# Electron affinity, minimum direct gap and mean nearest-neighbour distance of films with (11-20) faces

The table lists the calculated electron affinity, minimum direct gap and mean nearest-neighbour distance of 10 films with (11-20) faces, obtained with r2SCAN in VASP.

```
crystal           crystal structure   film  electron affinity (eV)  minimum direct gap (eV)  mean nearest-neighbour distance (Å)
SrZn2P2(11-20)                P-3m1  8.1 Å                     2.4                      1.6                                 2.51
CdHg2Te3(11-20)                P3m1  4.6 Å                     3.6                      1.8                                 2.76
ScAlO3(11-20)                   R-3  7.5 Å                     2.6                      3.9                                 1.88
B3SbAs2(11-20)                 P3m1  7.0 Å                     4.6                      0.9                                 2.07
Al4SbAs2P(11-20)               P3m1  8.2 Å                     3.8                      1.6                                 2.42
Cs2O(11-20)                    R-3m  6.2 Å                     1.2                      1.1                                 2.66
In2SbP(11-20)                  P3m1  8.9 Å                     3.8                      1.3                                 2.60
Ga2AsN(11-20)                   R3m  7.2 Å                     4.3                      0.8                                 2.04
InN(11-20)                 wurtzite  7.1 Å                     4.8                      0.8                                 2.10
Al3Ga2As5(11-20)                R3m  6.0 Å                     4.9                      0.7                                 2.44
```

Al3Ga2As5(11-20) has the smallest minimum direct gap (0.7 eV), and ScAlO3(11-20) the largest (3.9 eV). Electron affinity and minimum direct gap tend to move in opposite directions, a larger electron affinity mostly going with a smaller minimum direct gap. CdHg2Te3(11-20) departs from this: its electron affinity is larger than that of Cs2O(11-20) (3.6 eV against 1.2 eV), yet its minimum direct gap is larger (1.8 eV against 1.1 eV). The minimum direct gap averages 2.1 eV among the 3 crystals that contain aluminium and 1.2 eV among the rest.